# Films that contain indium, calculated work function and density of states near the Fermi level

For 12 films that contain indium, work function and density of states near the Fermi level were calculated with PBEsol using VASP and are tabulated below.

```
crystal,crystal structure,film,work function (eV),DOS within 0.2 eV of the Fermi level (states/eV per atom)
MnInNi2(110),Heusler,8.4 Å,4.565,0.7
Al3InAs4(100),I4/mmm,13.4 Å,4.577,0.5
Al3In2(110),–,"7 Å, In at the surface",3.962,0.5
InAu3(100),–,"7 Å, Au at the surface",4.880,0.4
InAg2Sn(010),P2_1/m,9.8 Å,4.221,0.4
InAgBi(010),Imm2,8.4 Å,4.040,0.6
InAu2Sb(100),Pmmn,8.8 Å,4.473,0.3
TaInSe2(11-20),P-6m2,8.5 Å,4.252,0.5
InCo2Sb(100),P2_1,4.9 Å,4.371,1.1
In2AuSb3(010),Imm2,7.0 Å,4.820,1.0
Li4InAg2Bi(11-20),R3m,4.6 Å,3.526,0.3
Zr2InC(11-20),P6_3/mmc,5.0 Å,3.606,0.8
```

Here the density of states near the Fermi level says little about the work function. For the 3 crystals that contain gold, the work function averages 4.724 eV. The remaining crystals average 4.124 eV. Of all entries, InAu3(100) has the largest work function and Li4InAg2Bi(11-20) the smallest work function, at 4.880 eV and 3.526 eV.